# Calculated ionisation energy and band gap for films with (001) faces

Calculated ionisation energy and band gap of 13 films with (001) faces (HSE06, VASP). Structures were relaxed beforehand with PBE.

```
crystal,crystal structure,film,ionisation energy (eV),band gap (eV)
Ba2TiO4(001),I4/mmm,13.5 Å,4.15,3.2
Ge(001),diamond,"10.1 Å, H-capped",5.11,1.8
PbTe(001),rock salt,16.4 Å,4.97,1.3
GaN(001),rock salt,12.8 Å,5.32,1.2
HfO2(001),I4_1/amd,13.2 Å,6.93,5.0
TiGe2O6(001),C2,17.6 Å,9.36,5.7
TiO2(001),Pnma,9.1 Å,7.58,3.9
Mg2ZnO3(001),Immm,4.5 Å,4.88,1.7
SrO(001),rock salt,15.6 Å,4.55,3.4
Cs2CdF4(001),I4/mmm,14.9 Å,6.93,5.9
TlI(001),rock salt,3.6 Å,5.82,3.5
CsCl(001),rock salt,14.2 Å,6.72,5.8
PbF2(001),Pnma,11.5 Å,7.47,5.7
```

Crystals with a larger band gap mostly have a higher ionisation energy. The trend does not hold for Ba2TiO4(001) and GaN(001). Ba2TiO4(001) has the larger band gap, 3.2 eV against 1.2 eV, but its ionisation energy is lower, 4.15 eV against 5.32 eV. The tendency fails for CsCl(001) and TiO2(001) too: although the band gap of CsCl(001) (5.8 eV) is larger than that of TiO2(001) (3.9 eV), its ionisation energy (6.72 eV) is lower than that of TiO2(001) (7.58 eV). The ionisation energy ranges from 4.15 eV for Ba2TiO4(001) to 9.36 eV for TiGe2O6(001).